Calculations with LDA (VWN) in FLEUR MaX-R8.1 gave the net spin moments per atom listed here. The table holds 12 crystals that contain platinum. The crystal structures were relaxed beforehand with PBE. Note on the mass column: it is taken from the formula, not from the calculations.

```
crystal                 mean atomic mass (u)  net moment per atom (μB)
Ni2Pt (I4/mmm)                           104                       0.5
Al8Co4Ni2PtRh (I4/mmm)                    54                       0.1
MnPtTe2 (P-3m1)                          126                       0.0
Mn2PdPt (Pmmm)                           103                       0.0
VPt3 (Cu3Au type)                        159                       0.3
Fe2CoPt (R3m)                             91                       1.8
Fe3Pt (Cu3Au type)                        91                       2.1
MnFeCo9Pt (P3m1)                          70                       1.6
FeNi3Pd3Pt (P-4m2)                        93                       0.8
MnPt3 (Cu3Au type)                       160                       1.0
FePt (P4/mmm)                            125                       1.6
MnFe2Pt9 (P4/mmm)                        160                       1.1
```

Consider the 6 crystals that contain iron. On average their net spin moment per atom is 1.5 μB. The remaining crystals average 0.3 μB. There is no clear link between net spin moment per atom and mean atomic mass in these data.